On the isotopically pure lattice thermal conductivity at 300 K and bulk modulus of crystals that contain oxygen

Calculations with UPET 0.3.1 at the PET-OMAD-S level furnish the isotopically pure lattice thermal conductivity at 300 K and bulk modulus of the 6 crystals that contain oxygen collected in the following table. Unlike the other columns, the mean atomic mass is fixed by the formula alone and was not calculated.

\begin{tabular}{lrrrr}
\hline
crystal & structure & lattice thermal conductivity at 300 K, single isotopes (W/(m K)) & bulk modulus (GPa) & mean atomic mass (u) \\
\hline
MgCO3 & R-3c & 16.94 & 110.25 & 17 \\
HfO2 & Pca2\_1 & 10.80 & 215.81 & 70 \\
YTaO4 & C2/c & 5.13 & 159.14 & 56 \\
CaMg3O4 & Pm-3m & 13.07 & 142.11 & 22 \\
BaTiO3 & R3m & 6.86 & 114.45 & 47 \\
SnO2 & rutile & 38.70 & 182.28 & 50 \\
\hline
\end{tabular}

Taken as a whole, the table shows the bulk modulus increasing with the mean atomic mass, albeit not in every case. Compare YTaO4 with SnO2. With 56 u against 50 u, YTaO4 has a higher mean atomic mass, yet its bulk modulus of 159.14 GPa is lower than the 182.28 GPa of SnO2. Of the crystals in the table, HfO2 has the highest bulk modulus, at 215.81 GPa, and MgCO3 the lowest, at 110.25 GPa.